Density and lattice parameter a for a set of crystals with the rutile structure

This table contains density and lattice parameter a of 16 crystals with the rutile structure. The values come from LAK calculations run in VASP. The mean atomic mass is not a calculated result. It follows from the chemical formula.

```
crystal	mean atomic mass (u)	density (g/cm³)	a (Å)
MgH2	9	1.449	4.50
SiO2	20	4.241	4.20
MgF2	21	3.217	4.60
TiO2	27	4.135	4.63
MoO2	43	6.010	4.68
RuO2	44	6.798	4.54
SnO2	50	6.766	4.79
SbO2	51	6.203	4.94
RuS2	55	5.045	5.43
HfO2	70	9.233	4.84
TaO2	71	9.805	5.00
WO2	72	10.628	5.01
IrO2	75	11.228	4.55
PbO2	80	9.078	5.03
RuSe2	86	6.717	5.73
IrSe2	117	8.998	5.73
```

A higher mean atomic mass mostly goes with a larger lattice parameter a in this table. The tendency does not hold for IrO2 compared with SbO2. With mean atomic mass values of 75 u and 51 u, their lattice parameters a are 4.55 Å and 4.94 Å, so the lattice parameter a of IrO2 is smaller. Replacing one element by the next member of its group raises the lattice parameter a at each step: RuO2 4.54 Å, RuS2 5.43 Å, RuSe2 5.73 Å.